Calculated outward shift of the neighbours, defect formation energy and maximum shift of a host atom of point defects in crystals that contain gallium

We calculated the outward shift of the neighbours, defect formation energy and maximum shift of a host atom of 18 point defects in crystals that contain gallium using PBE as implemented in VASP 6.6.1, and the results are collected in the following table.

| crystal | crystal structure | defect | mean outward shift of neighbours (Å) | defect formation energy (eV) | max. shift of a host atom (Å) |
|---|---|---|---|---|---|
| ScAlGaN3 | Imm2 | Ga-on-Al antisite, cell of 30 atoms | 0.1 | 2.256 | 0.07 |
| YGa2InO6 | R3 | In-on-Y antisite, cell of 40 atoms | 0.0 | 4.760 | 0.07 |
| Al2GaInP4 | P-42m | In vacancy, cell of 31 atoms | −0.2 | 4.153 | 0.15 |
| GaN | wurtzite | N vacancy, +4.5% biaxial strain in the (0001) plane, cell of 35 atoms | 0.0 | 3.308 | 0.16 |
| Ga2In3As2P3 | R3m | Ga-on-In antisite (next to 3 As and 1 P), cell of 30 atoms | −0.1 | −0.400 | 0.16 |
| Al2GaInO6 | R3 | Ga-on-In antisite, cell of 40 atoms | −0.1 | −0.758 | 0.16 |
| AlGa3InSb5 | Imm2 | Al-on-Sb antisite (site 5 of 5), cell of 30 atoms | −0.1 | 1.545 | 0.16 |
| Al2GaN3 | Cm | Ga vacancy (site 2 of 2), cell of 23 atoms | 0.2 | 7.053 | 0.19 |
| CaGa2P2 | P6_3/mmc | P vacancy, cell of 29 atoms | −0.2 | 2.826 | 0.24 |
| AlGa4As5 | R3m | Ga vacancy (site 1 of 4), cell of 29 atoms | −0.2 | 3.232 | 0.26 |
| Al4GaP5 | I-4 | P vacancy (next to 4 Al), cell of 29 atoms | −0.2 | 4.284 | 0.27 |
| Ga3InO6 | Cm | O vacancy (site 3 of 6), cell of 29 atoms | 0.0 | 4.017 | 0.29 |
| Ga3As2P | P3m1 | Ga vacancy (site 6 of 6), cell of 35 atoms | −0.3 | 3.150 | 0.30 |
| Ga2In2AsN3 | Pm | As vacancy, cell of 31 atoms | −0.1 | 1.458 | 0.43 |
| AlGaS3 | C2/m | S vacancy (next to 1 Al and 2 Ga), cell of 29 atoms | −0.2 | 1.674 | 0.52 |
| Al2Ga3Sb5 | Cm | Sb vacancy (site 4 of 5), cell of 29 atoms | −0.3 | 2.986 | 0.79 |
| AlGaSbAs | R3m | As vacancy, cell of 27 atoms | −0.2 | 2.947 | 0.85 |
| Al5Ga3Sb4P4 | R3m | Al vacancy (site 3 of 5), cell of 47 atoms | −0.5 | 2.634 | 2.08 |

For the 4 crystals that contain antimony, the mean maximum shift of a host atom amounts to 0.97 Å, whereas the other crystals have a mean of 0.23 Å. Across the table, the maximum shift of a host atom generally runs opposite to the outward shift of the neighbours: where the outward shift of the neighbours is larger, the maximum shift of a host atom is usually smaller.

For the O vacancy in Ga3InO6 and the In vacancy in Al2GaInP4 the tendency does not hold. With 0.0 Å, the outward shift of the neighbours of the O vacancy in Ga3InO6 is larger than the −0.2 Å of the In vacancy in Al2GaInP4, yet its maximum shift of a host atom, 0.29 Å, is larger than 0.15 Å. Another case of this kind is the As vacancy in Ga2In2AsN3, whose outward shift of the neighbours of −0.1 Å exceeds the −0.2 Å of the P vacancy in CaGa2P2, yet whose maximum shift of a host atom of 0.43 Å is larger than the corresponding 0.24 Å.